Crystals that contain titanium and their volume per atom, formation energy and density

The table below lists the volume per atom, formation energy and density of 17 crystals that contain titanium, calculated with r2SCAN in VASP 6.6.1. The mean atomic mass is not a calculated result. It follows directly from the formula.

| crystal | volume per atom (Å³) | formation energy (eV/atom) | mean atomic mass (u) | density (g/cm³) |
|---|---|---|---|---|
| TiC (rock salt) | 10.169 | -1.045 | 29.9 | 4.89 |
| TiSiSnO6 (P1) | 14.615 | -2.596 | 32.3 | 3.67 |
| Ti3VSi4 (Pmmm) | 14.030 | -0.464 | 38.4 | 4.54 |
| Ti4ZnSiC2 (P-6m2) | 13.304 | -0.775 | 38.6 | 4.82 |
| CdTiO3 (cubic perovskite) | 11.422 | -2.383 | 41.7 | 6.06 |
| Zr2TiMoN4 (I-4m2) | 10.994 | -1.515 | 47.8 | 7.22 |
| Zr2HfTiSi8 (Amm2) | 15.996 | -0.594 | 52.8 | 5.48 |
| Ti3Ga (P6_3/mmc) | 16.175 | -0.358 | 53.3 | 5.47 |
| HfTi6TaSi8 (Pmm2) | 14.964 | -0.467 | 54.5 | 6.04 |
| Ti3Cu4 (I4/mmm) | 13.755 | -0.140 | 56.8 | 6.86 |
| Hf3TiO8 (P-4m2) | 10.669 | -3.691 | 59.3 | 9.23 |
| Zr2TiWSi4 (Pm) | 15.925 | -0.620 | 65.8 | 6.86 |
| HfTiMo2Si4 (Pm) | 14.889 | -0.477 | 66.3 | 7.40 |
| TiTaWC3 (I4mm) | 10.589 | -0.588 | 74.8 | 11.73 |
| TiTaCu6 (Pmm2) | 12.858 | 0.004 | 76.3 | 9.85 |
| TiPtGe2 (Pmc2_1) | 16.697 | -0.477 | 97.1 | 9.65 |
| TiCuPtW (P4mm) | 14.831 | -0.174 | 122.6 | 13.73 |

- There is a clear tendency in the table. Crystals whose mean atomic mass is higher usually have a density that is higher.
- One pair that goes against it is Ti3Ga (mean atomic mass 53.3 u, density 5.47 g/cm³) and CdTiO3 (mean atomic mass 41.7 u, density 6.06 g/cm³). Ti3Ga has the higher mean atomic mass, yet its density is lower.
- Ti3Ga is less dense than CdTiO3 even with heavier atoms, since each atom takes up more space: 16.175 Å³ for Ti3Ga and 11.422 Å³ for CdTiO3.
- Likewise, HfTi6TaSi8 has a higher mean atomic mass than Zr2TiMoN4 (54.5 u and 47.8 u), while its density is lower (6.04 g/cm³ and 7.22 g/cm³).
- HfTi6TaSi8 has heavier atoms, yet it is less dense than Zr2TiMoN4. The reason is that its atoms take up more room, 14.964 Å³ against 10.994 Å³ per atom, and density is mean atomic mass over volume per atom.

Not all of these crystals may be possible to make, and calculations of this kind cannot decide that. Some exist only on paper.